## Density and volume per atom of crystals that contain germanium

The table holds calculated density and volume per atom. It covers 16 crystals that contain germanium. The calculations used PBE in VASP. The mean atomic mass is taken directly from the formula. PBE usually gives volumes slightly larger than measured. Densities are therefore slightly too low.

| crystal | structure | density (g/cm³) | mean atomic mass (u) | volume per atom (Å³) |
|---|---|---|---|---|
| Si6Ge | Amm2 | 2.93 | 34.4 | 19.52 |
| Ge3P4 | Cc | 3.87 | 48.8 | 20.98 |
| RbGe2 | I4_1/amd | 4.12 | 76.9 | 30.98 |
| CuGeF3 | cubic perovskite | 4.71 | 38.6 | 13.63 |
| Sc2GeSe | P4mm | 4.75 | 60.4 | 21.09 |
| GeN | C222_1 | 5.12 | 43.3 | 14.05 |
| SiGe2 | I4/mcm | 5.25 | 57.8 | 18.29 |
| SiGe6 | Cmmm | 5.46 | 66.3 | 20.16 |
| Ti2Ge | P6/mmm | 5.93 | 56.1 | 15.71 |
| LuSi2Ge3 | R32 | 5.93 | 74.8 | 20.94 |
| Zr2TaGe2 | P4/mmm | 6.22 | 101.7 | 27.16 |
| Ti3MoGe8 | C222 | 7.11 | 68.4 | 15.98 |
| CuGe | Fd-3m | 7.28 | 68.1 | 15.53 |
| ZrHf2Ge3 | P4mm | 8.09 | 111.0 | 22.79 |
| FeGe | P2_13 | 8.41 | 64.2 | 12.69 |
| HfGe2 | Cmcm | 9.89 | 107.9 | 18.11 |

As a rule, the density is higher where the mean atomic mass is higher. The rule is not strict. Not every pair fits. For RbGe2 the mean atomic mass is 76.9 u and the density is 4.12 g/cm³. For Ti2Ge they are 56.1 u and 5.93 g/cm³. The density of RbGe2 is lower, although its mean atomic mass is higher.

Why is RbGe2 less dense than Ti2Ge despite its heavier atoms? The volume per atom of RbGe2 is 30.98 Å³. For Ti2Ge it is 15.71 Å³. Density equals mean atomic mass divided by volume per atom, and the volume difference outweighs the mass difference. Of all entries, HfGe2 has the highest density: 9.89 g/cm³. At the other end is Si6Ge, with 2.93 g/cm³.